Crystals of four elements: calculated minimum direct gaps

Calculated values only: minimum direct gaps of 11 crystals of four elements, obtained with GPAW at the HSE06@PBE level. Before these calculations, all structures had been relaxed using PBEsol. No calculation lies behind the mean atomic mass. It is fixed by the composition in the formula.

| crystal | mean atomic mass (u) | minimum direct gap (eV) |
|---|---|---|
| Sr2Li2TeC (Pmn2_1) | 54.8 | 1.2 |
| NbInPb2O6 (P4/mmm) | 71.8 | 3.3 |
| Hf2SiSnO8 (Pm) | 52.6 | 4.7 |
| TaPb2BiO6 (Amm2) | 90.0 | 2.8 |
| YTaGe2O6 (P4/mmm) | 51.1 | 2.5 |
| Ge3Sn2Te3S2 (Cm) | 90.2 | 0.4 |
| Ge8Te4Se3S (C2/m) | 85.0 | 0.4 |
| CaMgC2O6 (R-3) | 18.4 | 7.7 |
| BaCaZr2O6 (Imm2) | 45.6 | 5.6 |
| HfSi2PbO8 (I-4m2) | 47.5 | 3.0 |
| LuYAl2O6 (R32) | 41.4 | 7.3 |

Mean minimum direct gap: 0.7 eV for the 3 crystals that contain tellurium, 4.6 eV for all others. Crystals with a higher mean atomic mass mostly have a smaller minimum direct gap, though not in every case. Compare NbInPb2O6 with YTaGe2O6. The mean atomic mass of NbInPb2O6 is 71.8 u, that of YTaGe2O6 51.1 u, and yet the minimum direct gap of NbInPb2O6 (3.3 eV) is larger than that of YTaGe2O6 (2.5 eV).